**Calculated change in volume per atom and distance to the site's neighbours of point defects in crystals that contain selenium**

Listed below are the change in volume per atom and distance to the site's neighbours of 15 point defects in crystals that contain selenium, as calculated using PBE+D3(BJ) and the Quantum ESPRESSO 7.5 code.

```
crystal      crystal structure                                                                defect  change in volume (%)  mean distance to neighbours (Å)
In4Se3S                   C2/m                                                              12.5% Pb                  2.37                           2.8449
SeO2                    Pmc2_1                                             F-doped, cell of 24 atoms                  1.63                           1.8810
MgSe3N                     R-3                                                                 25% O                  1.51                           2.0319
Bi2Se3                    R-3m                                                              4.76% Cl                  1.32                           3.1464
GaIn3Se2S2                P3m1                      12.5% Cl, −3% biaxial strain in the (0001) plane                  0.32                           2.5890
BiSbTe2Se                  R3m                                                                25% Sn                 −0.43                           3.0915
Se                      P3_121                                            Sb-doped, cell of 27 atoms                 −0.45                           2.6611
BiSb3Te4Se2                R3m                                                              16.7% Sn                 −0.54                           3.0511
Al2SeS                   P-6m2                                            As-doped, cell of 32 atoms                 −0.71                           2.4091
InSe                       R3m                                            Ga-doped, cell of 28 atoms                 −1.18                           2.5235
SnSeS                   P6_3mc  Sb-doped, +1.6% biaxial strain in the (0001) plane, cell of 24 atoms                 −1.29                           2.6971
Cd2SeS                    P3m1                                                                25% Ga                 −1.92                           2.5090
Ga4TeSe2S                 P3m1                                                                 25% P                 −1.99                           2.3021
Ga2In2TeSe3               P3m1                                                               16.7% P                 −2.99                           2.5335
Sb4Te5Se                    Pm                                                                 10% P                 −3.81                           2.9431
```

The largest distance to the site's neighbours in the table is that of Bi2Se3 with 4.76% Cl, at 3.1464 Å, whereas F-doped SeO2, at 1.8810 Å, has the smallest. In the present data, the distance to the site's neighbours gives no reliable indication of the change in volume per atom. The 3 crystals that contain bismuth have a mean distance to the site's neighbours of 3.0963 Å, compared with 2.4938 Å for the remainder.